Crystals that contain silicon: mean nearest-neighbour distance and formation energy

The rows hold 15 crystals that contain silicon. Their mean nearest-neighbour distance and formation energy are calculated values, obtained with r2SCAN+SOC in the unnamed code.

```
crystal     structure  mean nearest-neighbour distance (Å)  formation energy (eV/atom)
Si11Pb           P3m1                                 2.37                       0.124
Sc2AlSi2         Immm                                 2.58                      -0.744
Si2GeC           P3m1                                 2.04                       0.347
Zr3MoSi2         Fmm2                                 2.69                      -0.674
Si2Ge3C          P3m1                                 2.20                       0.400
ZrTa2MoSi2       Fmm2                                 2.61                      -0.560
Si11Ge           P3m1                                 2.36                       0.004
Si5SnAs8           Pm                                 2.37                       0.104
VMo2SiC4         P3m1                                 1.96                       0.185
ThSi        NiAs type                                 3.05                      -0.436
Ru4SiGe        P4/mmm                                 2.43                       0.055
Zr4Si7Ge           Cm                                 2.58                      -0.651
WMoSiN           Pmm2                                 2.26                      -0.105
CdAg2SiTe4      I-42m                                 2.64                      -0.213
SiB4             R-3m                                 1.84                       0.276
```

Where the formation energy is higher, the mean nearest-neighbour distance is mostly smaller. ThSi and Sc2AlSi2 go against this. ThSi has the higher formation energy (-0.436 eV/atom against -0.744 eV/atom) but the larger mean nearest-neighbour distance (3.05 Å against 2.58 Å).

Compare also Si11Pb and WMoSiN. Si11Pb has the higher formation energy: 0.124 eV/atom, while WMoSiN has -0.105 eV/atom. Its mean nearest-neighbour distance is nevertheless larger: 2.37 Å, while WMoSiN has 2.26 Å. The crystals that contain zirconium, 3 of them, have a mean formation energy of -0.628 eV/atom. For those that do not, it is 0.000 eV/atom. The formation energy ranges from -0.744 eV/atom for Sc2AlSi2 to 0.400 eV/atom for Si2Ge3C.